Computed band gaps for crystals that contain silicon

For this table we took 12 crystals that contain silicon and ran PBE+D3 calculations in CP2K 2026.2 to get their band gaps. The geometries came from an earlier relaxation with r2SCAN. Mean atomic mass was taken straight from the formula rather than from the calculations.

```
crystal       structure  band gap (eV)  mean atomic mass (u)
SiO2               Pbcn            5.6                    20
SiO2             P6_422            6.4                    20
SiC                P3m1            1.9                    20
NaAlSi2O6          C2/c            5.6                    20
K2SiF6            Fm-3m            7.7                    24
Si6GeC5            P31m            1.6                    25
SiGeO4           P2_1/c            3.0                    27
CdSiGeSnO7           P1            2.4                    40
Zn2SiSnN4            Pc            1.7                    42
SiSn3O8              P2            1.7                    43
Zn4SiGeSn2N8         P1            1.4                    44
Si2GeSn             R3m            0.0                    62
```

On the whole, band gap and mean atomic mass pulled in opposite directions here. Where the band gap was larger, the mean atomic mass was mostly lower. An exception we marked was K2SiF6. Its band gap of 7.7 eV was larger than the 5.6 eV of SiO2 (Pbcn), but its mean atomic mass of 24 u came out higher than the 20 u of SiO2 (Pbcn). SiGeO4 and SiC broke the pattern too: SiGeO4 had the larger band gap, 3.0 eV against 1.9 eV, yet its mean atomic mass was higher, 27 u against 20 u. The largest band gap in the table belonged to K2SiF6 (7.7 eV), and the smallest band gap belonged to Si2GeSn (0.0 eV). Averaged over the 5 crystals that contain tin, the band gap came to 1.4 eV, and over the rest to 4.5 eV.